# Calculated mean nearest-neighbour distance, ionisation energy, minimum direct gap and electron affinity for sheets that contain molybdenum

The table below lists the mean nearest-neighbour distance, ionisation energy, minimum direct gap and electron affinity of 6 sheets that contain molybdenum, all calculated with vdW-DF-cx in SIESTA.

| crystal | form | mean nearest-neighbour distance (Å) | ionisation energy (eV) | minimum direct gap (eV) | electron affinity (eV) |
|---|---|---|---|---|---|
| MoTeSe | 2 layers | 2.624 | 4.23 | 1.29 | 3.56 |
| MoTe2 | single layer | 2.744 | 4.98 | 1.11 | 3.87 |
| WMoS4 | 2 layers | 2.411 | 5.34 | 1.66 | 4.09 |
| MoS2 | turned 180°, S over a hollow | 2.412 | 5.50 | 1.77 | 4.18 |
| ZrMo2O8 | 2 layers | 1.798 | 8.68 | 3.09 | 5.68 |
| MoO3 | single layer | 1.779 | 8.36 | 2.36 | 6.90 |

In general, the minimum direct gap and the ionisation energy go up together, although not in every case. This does not hold for MoTeSe and MoTe2, though: the minimum direct gap of MoTeSe is larger (1.29 eV compared with 1.11 eV), yet its ionisation energy is lower than that of MoTe2 (4.23 eV compared with 4.98 eV).